**Change in volume per atom and distance to the site's neighbours across point defects in crystals that contain selenium**

Here we have 11 point defects in crystals that contain selenium. For each one, the change in volume per atom and distance to the site's neighbours were calculated with SevenNet-l3i5 in SevenNet.

```
crystal     crystal structure                                               defect  change in volume (%)  mean distance to neighbours (Å)
MgZnSe2                    Cm                                              12.5% N                  -6.7                           2.0189
CdSe                   Cmc2_1  6.25% As, −0.8% biaxial strain in the (11-20) plane                   0.2                           2.5986
ZnCdSeS                  Pmm2      12.5% Al, +2% biaxial strain in the (010) plane                  -0.1                           2.3893
Hg8Te7Se                 Pmm2                                             12.5% Al                  -1.3                           2.7198
Ga2Se3                     Cc                                             8.33% Si                   0.1                           2.3366
SnPbTeSe                  R3m                                             14.3% Bi                  -0.2                           3.1217
Mg2CdSe3                   Cc                                             16.7% As                   0.4                           2.5708
Zn6Te2SeS3               P3m1                           Sb-doped, cell of 36 atoms                   2.1                           2.6037
Hg2SeS                   P3m1                           Sb-doped, cell of 32 atoms                   1.2                           2.7734
Pb3SeS2                I4/mmm                            P-doped, cell of 30 atoms                   0.2                           2.9491
BeCu2GeSe4              I-42m                           Sb-doped, cell of 32 atoms                   1.3                           2.5511
```

Put the distance to the site's neighbours next to the change in volume per atom. No clear pattern shows up in this set. 3 of the crystals contain zinc. Their average distance to the site's neighbours comes to 2.3373 Å. The other crystals average 2.7026 Å. SnPbTeSe with 14.3% Bi has the largest distance to the site's neighbours here, 3.1217 Å. MgZnSe2 with 12.5% N has the smallest, 2.0189 Å.